For 9 crystals of space group P3m1, the elastic constant C11, elastic constant C44 and elastic constant C13 were calculated with MACE-MPA-0 using MACE 0.3.16. The results are given below.

```
crystal	C11 (GPa)	C44 (GPa)	C13 (GPa)
GaInBi2	48.46	10.4	24
Ga3SbAs2	92.79	23.6	27
Ge2Sn	92.97	21.3	38
Co3CuAg2	224.99	33.4	65
AgAuPd2Ge2	109.90	16.5	71
LaErO3	182.19	52.6	78
CoCuPt	319.30	58.6	110
CoIrMo2	314.09	0.5	127
Si2PbC3	322.20	69.7	134
```

The elastic constant C13 ranges from 24 GPa for GaInBi2 to 134 GPa for Si2PbC3. The elastic constant C11 is mostly higher where the elastic constant C13 is higher, though not in every case. The tendency does not hold for AgAuPd2Ge2 and Co3CuAg2. The elastic constant C13 of AgAuPd2Ge2 is higher, 71 GPa against 65 GPa, but its elastic constant C11, 109.90 GPa, is lower than that of Co3CuAg2, 224.99 GPa. The mean elastic constant C13 is 101 GPa among the 3 crystals that contain cobalt and 62 GPa among the others.